The following table reports calculated net spin moment per atom, density and mean nearest-neighbour distance for 16 crystals that contain gold, obtained with PBEsol in GPAW 26.7.0. The mean atomic mass listed in the table is not a calculated quantity but follows directly from the chemical formula.

| crystal | structure | net moment per atom (μB) | mean atomic mass (u) | density (g/cm³) | mean nearest-neighbour distance (Å) |
|---|---|---|---|---|---|
| Mn2AlAu | P4/mmm | 0.0 | 83 | 9.47 | 2.6839 |
| AlFe3AuB7 | Pm | 0.0 | 39 | 7.01 | 1.9302 |
| LaNi4Au | P-6m2 | 0.2 | 95 | 10.34 | 2.5406 |
| In2CoAu4Sn | Pmm2 | 0.2 | 149 | 13.03 | 2.7397 |
| In2Co2NiAu | P3m1 | 0.3 | 101 | 11.64 | 2.6152 |
| CoAuAs | P-62m | 0.3 | 110 | 12.25 | 2.5107 |
| InCoAu2 | P3m1 | 0.4 | 142 | 14.17 | 2.7042 |
| FeAu7 | Fm-3m | 0.4 | 179 | 17.70 | 2.8764 |
| Co3Au3Sn2 | Amm2 | 0.5 | 126 | 12.78 | 2.5888 |
| Co2AuSn | P-6m2 | 0.6 | 108 | 11.04 | 2.4544 |
| KMnAuS2 | I-4m2 | 1.0 | 71 | 5.44 | 2.6987 |
| GaFe2Au | Heusler | 1.2 | 95 | 11.57 | 2.6030 |
| Zn2Fe3Au | P-3m1 | 1.2 | 83 | 10.55 | 2.4781 |
| FeCoAuPd | Pmmm | 1.3 | 105 | 12.71 | 2.6732 |
| MnAu2 | I4/mmm | 1.3 | 150 | 15.32 | 2.7460 |
| Mn3Zn2Au | P-3m1 | 1.7 | 82 | 9.64 | 2.5931 |

The density of In2Co2NiAu (11.64 g/cm³) is close to that of GaFe2Au (11.57 g/cm³), while the net spin moment per atom of In2Co2NiAu (0.3 μB) departs clearly from that of GaFe2Au (1.2 μB). Across the crystals listed, the density gives no reliable indication of the net spin moment per atom.